# Table of lattice parameter a, shear modulus, transverse speed of sound and longitudinal speed of sound, crystals of the CsCl type

Below are 9 crystals of the CsCl type with their lattice parameter a, shear modulus, transverse speed of sound and longitudinal speed of sound. Each value was computed in GPAW at the PBEsol level.

| crystal | a (Å) | shear modulus (GPa) | transverse speed of sound (km/s) | longitudinal speed of sound (km/s) |
|---|---|---|---|---|
| InNi | 3.096 | 45.14 | 2.2 | 4.551 |
| ScPt | 3.262 | 45.03 | 2.0 | 4.277 |
| YCu | 3.429 | 38.53 | 2.5 | 4.523 |
| HfPt | 3.295 | 34.19 | 1.4 | 3.732 |
| LaZn | 3.690 | 26.65 | 2.0 | 3.623 |
| PtBi | 3.466 | 22.04 | 1.2 | 3.148 |
| LaCu | 3.595 | 18.52 | 1.6 | 3.420 |
| SrHg | 3.932 | 17.59 | 1.5 | 2.682 |
| SrMg | 4.134 | 12.38 | 2.2 | 3.786 |

A higher shear modulus usually goes with a smaller lattice parameter a in this table. Compare YCu and HfPt. YCu has the higher shear modulus, 38.53 GPa against 34.19 GPa. Its lattice parameter a, 3.429 Å, is still larger than the 3.295 Å of HfPt. Top of the range in lattice parameter a: SrMg, 4.134 Å. Bottom: InNi, 3.096 Å. Split the table by whether the crystals contain platinum. The 3 that do have a mean lattice parameter a of 3.341 Å. The others have 3.646 Å.